For 16 sheets that contain phosphorus, the energy above the bulk and mean nearest-neighbour distance were calculated with PET-OMat-S+D3(BJ) using UPET, and the results are collected in the table.

```
crystal	form	energy above the bulk (J/m²)	mean nearest-neighbour distance (Å)
TiPBr	2 layers	0.50	2.491
SiGe5P6	2 layers	0.42	2.331
AgBiP2Se6	2 layers	0.37	2.338
ZrHfP2Cl2	single layer	0.37	2.563
GaAsP2	single layer	0.73	2.333
MgPSe3	2 layers	0.33	2.313
CdPSe3	2 layers	0.32	2.327
Zn2PBr	2 layers	0.31	2.367
AsPTeSe2	2 layers	0.55	2.505
SiP2	2 layers	0.40	2.250
In2PBr	single layer	0.21	2.677
As4P3I3	2 layers	0.39	2.557
AsPS3	single layer	0.31	2.166
AuAsP2Se7	single layer	0.36	2.247
GeP	3 layers	0.45	2.355
ZnPS3	3 layers	0.33	2.136
```

The energy above the bulk did not follow the mean nearest-neighbour distance in any clear way across these crystals. Although their mean nearest-neighbour distance was almost equal, at 2.338 Å for AgBiP2Se6 and 2.333 Å for GaAsP2, the energy above the bulk differed clearly, with 0.37 J/m² for AgBiP2Se6 and 0.73 J/m² for GaAsP2.